Calculated density and volume per atom of crystals of four elements

The table lists 18 crystals of four elements with their density and volume per atom, all calculated with WC in SIESTA.

| crystal | structure | density (g/cm³) | volume per atom (Å³) |
|---|---|---|---|
| BaNiTeS | Pmm2 | 6.01 | 24.569 |
| LaZn2SnAs | P4/nmm | 7.08 | 21.736 |
| Al4B4Sb5As3 | P3m1 | 4.76 | 21.471 |
| ZnAu2GeS4 | I-42m | 6.45 | 21.247 |
| LaZn2GaAs | P4/nmm | 7.01 | 19.624 |
| HfTi3S7O | Amm2 | 4.15 | 18.760 |
| BaAu2SnO4 | P-3m1 | 7.91 | 18.743 |
| TaNbGeSe | P1 | 10.05 | 17.570 |
| AlGaAsN | P3m1 | 4.71 | 16.371 |
| Ta2NbVO10 | Amm2 | 4.87 | 16.218 |
| AlAgPtRu2 | I4mm | 12.16 | 14.527 |
| ScAlIn2N4 | Cm | 5.31 | 13.990 |
| Ba2NbFeO6 | Fm-3m | 6.51 | 13.250 |
| ZrHfCo4Si4 | Cmmm | 7.78 | 13.182 |
| BaSrTi2O6 | I4mm | 5.63 | 12.289 |
| YAlInN3 | P4mm | 6.17 | 12.229 |
| ZrHf2TiO8 | I-4 | 7.97 | 10.832 |
| LiNb2HO6 | R3 | 4.98 | 9.666 |

The highest density in the set belongs to AlAgPtRu2 at 12.16 g/cm³, the lowest to HfTi3S7O at 4.15 g/cm³. The densities do not follow the volumes per atom in any clear way in these data.

The density of a crystal follows from two numbers: the mean atomic mass in u and the volume per atom in Å³. Their ratio, times 1.6605, is the density in g/cm³. With a volume per atom of 18.760 Å³ for HfTi3S7O and 18.743 Å³ for BaAu2SnO4, the two are close in volume per atom. Their densities, 4.15 g/cm³ and 7.91 g/cm³, are not.